Crystals of space group Ima2 that contain silicon: volume per atom, product of resistivity and mean free path and phonon-limited resistivity at 300 K

For 6 crystals of space group Ima2 that contain silicon, the table gives the volume per atom, product of resistivity and mean free path and phonon-limited resistivity at 300 K. These are calculated values, obtained with PBEsol in the unnamed code.

\begin{tabular}{lrrr}
\hline
crystal & volume per atom (Å³) & resistivity × mean free path (×10⁻¹⁶ Ω m²) & resistivity from phonons at 300 K (μΩ cm) \\
\hline
ZrTaSi & 17.2 & 13.973 & 26.39 \\
HfTaSi & 16.9 & 13.783 & 28.01 \\
HfNbSi & 17.0 & 14.103 & 28.79 \\
HfWSi & 16.0 & 24.313 & 43.12 \\
HfMoSi & 16.0 & 29.325 & 48.34 \\
TaWSi & 15.1 & 10.995 & 49.03 \\
\hline
\end{tabular}

By and large, the phonon-limited resistivity at 300 K and the volume per atom move in opposite directions here: where the phonon-limited resistivity at 300 K is higher, the volume per atom is usually smaller. A case that breaks the pattern is HfNbSi. Its phonon-limited resistivity at 300 K of 28.79 μΩ cm is higher than the 28.01 μΩ cm of HfTaSi, and yet its volume per atom, at 17.0 Å³, is larger than the 16.9 Å³ of HfTaSi. At 17.2 Å³, ZrTaSi tops the table in volume per atom, while TaWSi sits at the bottom with 15.1 Å³.